We calculated the band gaps of 15 crystals that contain sodium with rSCAN in VASP 6.6.1, and the table collects the results. Before these calculations, the crystal structures had been relaxed with PBE. Only the mean atomic mass is taken from the formula. The other values are calculated.

| crystal | structure | band gap (eV) | mean atomic mass (u) |
|---|---|---|---|
| Na2Au | I4/mcm | 0.00 | 81 |
| NaLaIrO4 | I4mm | 0.00 | 60 |
| NaVO3 | C2/c | 3.47 | 24 |
| NaTaO3 | P4/mbm | 2.71 | 50 |
| Ba6Na2BiSbO12 | R-3 | 2.27 | 63 |
| NaLaTi2O6 | I-42m | 2.39 | 35 |
| Na2Se | antifluorite | 2.53 | 42 |
| Na2BrF | P4/mmm | 5.19 | 36 |
| NaF | rock salt | 6.90 | 21 |
| Na2ReMoO6 | R-3 | 0.00 | 42 |
| Na2O | Pn-3m | 0.96 | 21 |
| NaTl | Cmmm | 0.00 | 114 |
| KNaPbN2 | P-4m2 | 0.00 | 59 |
| Na2Ca6BiSbO12 | R-3 | 2.44 | 37 |
| NaLiAs2F12 | R-3m | 5.59 | 25 |

Averaged over the 3 crystals that contain fluorine, the band gap is 5.89 eV. For the remaining crystals the mean is 1.40 eV. Crystals with a larger band gap mostly have a lower mean atomic mass.

For NaTaO3 and Na2O, the band gap is 2.71 eV and 0.96 eV, and the mean atomic mass is 50 u and 21 u. Here the crystal with the larger band gap has the higher mean atomic mass, against the tendency. Ba6Na2BiSbO12 and Na2ReMoO6 also do not follow the rule. Judged by band gap, Ba6Na2BiSbO12 ranks above Na2ReMoO6 (2.27 eV against 0.00 eV), whereas its mean atomic mass is higher than that of Na2ReMoO6, at 63 u compared with 42 u. Not all of these crystals have been made, and calculations like these cannot show whether they can be.